This table reports calculated minimum direct gaps for 9 crystals that contain zinc. The calculations used HSE06@PBE in GPAW 26.7.0. Before these calculations, all structures were relaxed with rev-vdW-DF2. The mean atomic mass is not a result of the calculations but follows directly from the chemical formula.

```
crystal        structure  mean atomic mass (u)  minimum direct gap (eV)
ZnPb2F6             Immm                 65.97                     5.47
ZnCd2F6             Immm                 44.91                     5.21
ZnGeO2                Cm                 42.50                     3.24
ZnSnO2              Aem2                 54.02                     2.82
ZnO          zinc blende                 40.69                     2.40
Zn2Ge3Pb3O8         P4mm                 68.64                     2.21
ZnPbSe2              R3m                107.63                     1.68
ZnPb3O4               Cm                 93.87                     1.59
ZnSnSe2              R3m                 85.51                     1.01
```

With 5.47 eV, ZnPb2F6 shows the largest minimum direct gap of the crystals listed, whereas ZnSnSe2 shows the smallest minimum direct gap, 1.01 eV. A higher mean atomic mass generally goes with a smaller minimum direct gap in this set. Comparing ZnPb2F6 with ZnO gives a counterexample. The mean atomic mass of ZnPb2F6 (65.97 u) exceeds that of ZnO (40.69 u), while the minimum direct gap of ZnPb2F6 (5.47 eV) is larger than that of ZnO (2.40 eV).